# Crystals of space group R3m that contain oxygen: mean nearest-neighbour distance, extinction coefficient at 193 nm and reflectance at 589 nm

For this table I ran VASP with PBEsol on 7 crystals of space group R3m that contain oxygen and took their mean nearest-neighbour distance, extinction coefficient at 193 nm and reflectance at 589 nm from the output. The mean atomic mass is not something I calculated. It follows directly from the formula.

| crystal | mean nearest-neighbour distance (Å) | extinction coefficient at 193 nm | mean atomic mass (u) | reflectance at 589 nm (%) |
|---|---|---|---|---|
| LiAlO2 | 1.7725 | 0.4 | 16 | 9.58 |
| AlCuO2 | 1.8240 | 0.4 | 31 | 10.73 |
| AlAgO2 | 1.8726 | 1.0 | 42 | 15.21 |
| GaInCuO4 | 1.9723 | 0.6 | 45 | 10.74 |
| K2TaNbO6 | 2.1084 | 0.7 | 45 | 20.58 |
| InGaZnO4 | 1.9849 | 0.6 | 45 | 14.82 |
| AlAuO2 | 1.8902 | 1.0 | 64 | 19.21 |

I see a general trend: a higher reflectance at 589 nm usually comes with a higher extinction coefficient at 193 nm. One case that goes against this is K2TaNbO6 and AlAgO2: K2TaNbO6 has the higher reflectance at 589 nm of the two (20.58 % against 15.21 %), yet its extinction coefficient at 193 nm of 0.7 is lower than the 1.0 of AlAgO2. For the series AlCuO2 10.73 %, AlAgO2 15.21 %, AlAuO2 19.21 %, the reflectance at 589 nm increases at each step down the group. Of all the crystals here, K2TaNbO6 has the highest reflectance at 589 nm, 20.58 %, and LiAlO2 the lowest reflectance at 589 nm, 9.58 %.